## Band gap, formation energy and elastic constant C13 across crystals that contain boron

For 16 crystals that contain boron, the table gives the band gap, formation energy and elastic constant C13 as calculated with LDA in GPAW.

| crystal | band gap (eV) | formation energy (eV/atom) | C13 (GPa) |
|---|---|---|---|
| MgTiB4 (P6/mmm) | 0.00 | -0.616 | 50.1 |
| B2PN (P3m1) | 0.00 | -0.419 | 68.8 |
| ScB2C2 (P4/mbm) | 0.00 | -0.452 | 15.6 |
| InBSb2 (P-4m2) | 0.00 | 0.382 | 52.1 |
| TaB2 (P6/mmm) | 0.00 | -0.722 | 218.2 |
| ScB2 (P6/mmm) | 0.00 | -0.922 | 84.0 |
| MgB2 (P6/mmm) | 0.00 | -0.147 | 39.5 |
| InBP2 (P-4m2) | 0.00 | 0.028 | 76.0 |
| GaB2SbAs2 (P3m1) | 0.16 | 0.165 | 43.6 |
| AlGaBAs3 (P3m1) | 0.32 | -0.070 | 46.3 |
| Al2BAs2P (I-4m2) | 0.62 | -0.206 | 68.1 |
| BPSe4 (I-4) | 0.78 | -0.061 | 34.1 |
| BP (wurtzite) | 0.79 | -0.441 | 30.3 |
| GaCu2BSe4 (I-4) | 1.00 | -0.289 | 74.5 |
| LuBSe3 (R-3c) | 1.45 | -0.798 | 49.7 |
| BN (wurtzite) | 4.92 | -1.554 | 65.5 |

The elastic constant C13 and the formation energy show no clear relation in this table. The elastic constant C13 ranges from 15.6 GPa for ScB2C2 to 218.2 GPa for TaB2.